### Crystals that contain strontium, calculated maximum zone-centre phonon frequency without LO shift, Young's modulus, transverse speed of sound and density

Below are 10 crystals that contain strontium with their maximum zone-centre phonon frequency without LO shift, Young's modulus, transverse speed of sound and density. All values were calculated with PET-OMat-S using UPET 0.3.1.

| crystal | max. phonon at Γ, no LO shift (cm⁻¹) | Young's modulus (GPa) | transverse speed of sound (km/s) | density (g/cm³) |
|---|---|---|---|---|
| BaSrMn2O6 (Fm-3m) | 516 | 193 | 3.7 | 5.8 |
| SrNiSi2O6 (C2/c) | 997 | 160 | 3.9 | 4.2 |
| SrMnNO2 (P4/mmm) | 554 | 158 | 3.5 | 5.2 |
| SrRu2PbO6 (Fm-3m) | 657 | 152 | 2.7 | 7.8 |
| SrAs2O6 (P-31m) | 709 | 143 | 3.4 | 4.7 |
| SrNi2O3 (Cmmm) | 597 | 126 | 3.1 | 5.2 |
| SrCoGe2O6 (C2/c) | 771 | 116 | 3.0 | 4.9 |
| SrSi2 (CdI2 type) | 412 | 93 | 3.4 | 3.4 |
| Sr3Ir2S7 (C2/m) | 377 | 42 | 1.7 | 5.5 |
| Cs5Sr2Bi3 (I4/mmm) | 101 | 17 | 1.2 | 4.6 |

The highest Young's modulus in the table belongs to BaSrMn2O6 (193 GPa), the lowest to Cs5Sr2Bi3 (17 GPa). Where the Young's modulus is higher, the transverse speed of sound is mostly higher too.

An exception: SrRu2PbO6, with Young's modulus 152 GPa, has a transverse speed of sound of 2.7 km/s, while SrSi2, with Young's modulus 93 GPa, has 3.4 km/s. So SrRu2PbO6 has the higher Young's modulus, but its transverse speed of sound is lower. Averaged over the 7 crystals that contain oxygen, the Young's modulus is 150 GPa. For the remaining crystals it is 51 GPa.